### Calculated maximum gap near the Fermi level and change in volume per atom of bromine-doped crystals

The table lists the maximum gap near the Fermi level and change in volume per atom of 8 bromine-doped crystals, all calculated with PBE+D3(BJ) in VASP 6.6.1.

| crystal | crystal structure | defect | max. gap near the Fermi level (eV) | change in volume (%) |
|---|---|---|---|---|
| HfS2 | CdI2 type | Br-doped, cell of 27 atoms | 1.0 | 0.9 |
| Ga4SeS3 | P3m1 | Br-doped, cell of 32 atoms | 0.8 | 1.0 |
| Sb2Se3 | Pnma | Br-doped, cell of 40 atoms | 0.8 | 0.8 |
| WMoSe2S2 | R3m | Br-doped, cell of 24 atoms | 0.6 | 0.8 |
| WMoTeSe3 | P3m1 | Br-doped, cell of 24 atoms | 0.6 | -0.3 |
| MoSeS | P-3m1 | Br-doped, cell of 24 atoms | 0.5 | 0.9 |
| Sn4Se5S3 | Cm | Br-doped, cell of 24 atoms | 0.4 | 2.4 |
| ZrHfSe2S2 | P3m1 | Br-doped, cell of 24 atoms | 0.3 | -0.2 |

No clear connection between the maximum gap near the Fermi level and the change in volume per atom appears among these crystals. Of all entries, Br-doped Sn4Se5S3 shows the largest change in volume per atom and Br-doped WMoTeSe3 the smallest change in volume per atom.